Calculations with r2SCAN in GPAW 26.7.0 provide the formation energies of the 6 crystals of space group P2_1 that contain nitrogen shown in the table below. The column of mean atomic mass is obtained from the formula of each crystal rather than from the calculations.

| crystal | formation energy (eV/atom) | mean atomic mass (u) |
|---|---|---|
| Pt2BiN3 | 0.6277 | 106.9 |
| Pt2SbN3 | 0.4655 | 92.3 |
| Mg2SiGeN4 | -1.0223 | 25.7 |
| Zn3MoN4 | -0.2083 | 43.5 |
| Pt2AsN3 | 0.3605 | 84.5 |
| SiGeN2O | -1.1945 | 28.9 |

Within this set, the highest formation energy belongs to Pt2BiN3 (0.6277 eV/atom), while the lowest formation energy is found for SiGeN2O (-1.1945 eV/atom). The formation energy and the mean atomic mass rise together in most cases, though not in every pair of crystals. Mg2SiGeN4 departs from this trend. Its formation energy is higher than that of SiGeN2O (-1.0223 eV/atom against -1.1945 eV/atom), yet its mean atomic mass is lower (25.7 u against 28.9 u). Of the crystals in the table, 3 contain platinum. Their mean formation energy is 0.4846 eV/atom, while that of the remaining crystals is -0.8084 eV/atom. A regular increase in the formation energy is seen when a single element is replaced by heavier members of its group: Pt2AsN3 0.3605 eV/atom, Pt2SbN3 0.4655 eV/atom, Pt2BiN3 0.6277 eV/atom.